Below: surface energy and mean nearest-neighbour distance for 10 films that contain boron, as calculated with PET-OMat-S in UPET 0.3.1.

| crystal | crystal structure | film | surface energy (J/m²) | mean nearest-neighbour distance (Å) |
|---|---|---|---|---|
| Ni2B(100) | I4/mcm | 4.9 Å | 2.59 | 1.970 |
| HfTiB2(100) | Pmn2_1 | 9.4 Å | 2.82 | 2.065 |
| MoB4(110) | Immm | 10.1 Å | 1.86 | 1.832 |
| FeNiB2(100) | Pmn2_1 | 4.6 Å | 2.79 | 1.936 |
| In2B(001) | Pnnm | 5.7 Å | 0.63 | 2.307 |
| TiFeB2(100) | Pmn2_1 | 4.5 Å | 3.06 | 1.967 |
| AlB2(11-20) | P6/mmm | 4.5 Å | 2.13 | 1.912 |
| ScB2(11-20) | P6/mmm | 9.4 Å | 2.85 | 1.974 |
| In2BAs3(11-20) | P3m1 | 4.1 Å | 0.14 | 2.326 |
| BPC2(110) | P222_1 | 11.4 Å | 1.66 | 1.660 |

The mean nearest-neighbour distance and the surface energy did not follow each other in any clear way here. The surface energy was highest for TiFeB2(100) (3.06 J/m²) and lowest for In2BAs3(11-20) (0.14 J/m²).